Computed values of mean nearest-neighbour distance, minimum direct gap and density for crystals of two elements

This table holds calculated mean nearest-neighbour distance, minimum direct gap and density for 13 crystals of two elements. I ran the calculations in VASP at the SG4 level. Unlike the other columns, the mean atomic mass comes from the formula, not from the calculations.

| crystal | mean atomic mass (u) | mean nearest-neighbour distance (Å) | minimum direct gap (eV) | density (g/cm³) |
|---|---|---|---|---|
| SiO2 (I-42d) | 20.0 | 1.617 | 5.954 | 2.1 |
| Si3N4 (P6_3/m) | 20.0 | 1.733 | 4.399 | 3.2 |
| AlAs (zinc blende) | 51.0 | 2.454 | 1.920 | 3.7 |
| GeO2 (P3_121) | 34.9 | 1.750 | 3.510 | 4.2 |
| ZnS (wurtzite) | 48.7 | 2.319 | 2.212 | 4.2 |
| GaAs (zinc blende) | 72.3 | 2.447 | 0.508 | 5.3 |
| ZnTe (zinc blende) | 96.5 | 2.625 | 1.301 | 5.8 |
| SnO2 (I4_1/amd) | 50.2 | 2.066 | 1.912 | 6.1 |
| ZnTe (P6_422) | 96.5 | 2.657 | 0.523 | 6.4 |
| SnO2 (Pbca) | 50.2 | 2.054 | 1.209 | 6.5 |
| SnO2 (rutile) | 50.2 | 2.067 | 0.916 | 6.8 |
| GaN (rock salt) | 41.9 | 2.108 | 2.799 | 7.4 |
| PbTe (rock salt) | 167.4 | 3.211 | 0.604 | 8.4 |

- The minimum direct gap ranges from 0.508 eV for GaAs to 5.954 eV for SiO2.
- Where the minimum direct gap is larger, the mean atomic mass tends to be lower.
- I note AlAs and SnO2 (Pbca) as one departure from the rule. The minimum direct gap of AlAs (1.920 eV) is larger than that of SnO2 (Pbca) (1.209 eV), and still its mean atomic mass, 51.0 u, is higher than 50.2 u.
- For the crystals that contain tellurium, 3 in all, the minimum direct gap averages 0.809 eV, while the others average 2.534 eV.